# Change in volume per atom, substitution energy and maximum gap near the Fermi level of point defects in crystals that contain gallium

The table below lists the change in volume per atom, substitution energy and maximum gap near the Fermi level of 13 point defects in crystals that contain gallium, all calculated with r2SCAN+D3(BJ) in the unnamed plane-wave code.

```
crystal      crystal structure                      defect  change in volume (%)  substitution energy (eV)  max. gap near the Fermi level (eV)
Ga2S3                     P6_1  Al-doped, cell of 30 atoms                −0.059                     −1.04                                2.43
NbGaO4                    C2/m  Se-doped, cell of 36 atoms                 3.671                      5.16                                2.29
GaS                       R-3m  Te-doped, cell of 52 atoms                 1.966                      1.14                                1.99
Sc2GaIn2N5                  Cm   S-doped, cell of 30 atoms                 5.184                      1.67                                1.98
AlGa3P4                  P-4m2  Sb-doped, cell of 32 atoms                 2.245                      1.15                                1.55
ZnGa2O4                 spinel  As-doped, cell of 28 atoms                 2.466                      4.23                                1.46
Ga2TeS2                 I4_1md  Sb-doped, cell of 40 atoms                −0.047                      1.28                                1.14
GaP                zinc blende  Re-doped, cell of 32 atoms                −0.242                      2.38                                0.95
GaInCuAgSe4                I-4  Zn-doped, cell of 32 atoms                −1.719                      0.40                                0.53
InGaZnO4                   R3m   P-doped, cell of 28 atoms                 4.992                      6.97                                0.49
Ga2AgAsSe2               I-4m2  Ge-doped, cell of 30 atoms                 0.935                      1.71                                0.39
GaInAs2                   P3m1  Zn-doped, cell of 32 atoms                −1.851                      0.38                                0.31
GaIn3Se3S                 P3m1  Pb-doped, cell of 32 atoms                 2.452                      1.40                                0.24
```

The substitution energy ranges from −1.04 eV for Al-doped Ga2S3 up to 6.97 eV for P-doped InGaZnO4. Comparing the columns, crystals with a larger change in volume per atom mostly have a higher substitution energy as well. Compare Sb-doped AlGa3P4 and Re-doped GaP. Sb-doped AlGa3P4 has the larger change in volume per atom, 2.245 % against −0.242 %. But its substitution energy, 1.15 eV, is lower than the 2.38 eV of Re-doped GaP. Here is one more exception to the tendency. Compare S-doped Sc2GaIn2N5 (change in volume per atom: 5.184 %, substitution energy: 1.67 eV) with As-doped ZnGa2O4 (change in volume per atom: 2.466 %, substitution energy: 4.23 eV). Of the two, S-doped Sc2GaIn2N5 has the larger change in volume per atom, but its substitution energy is lower. The mean substitution energy is 5.45 eV for the 3 crystals that contain oxygen and 1.05 eV for those that do not. These are neutral defects, and the energies count atoms as exchanged with the pure elements.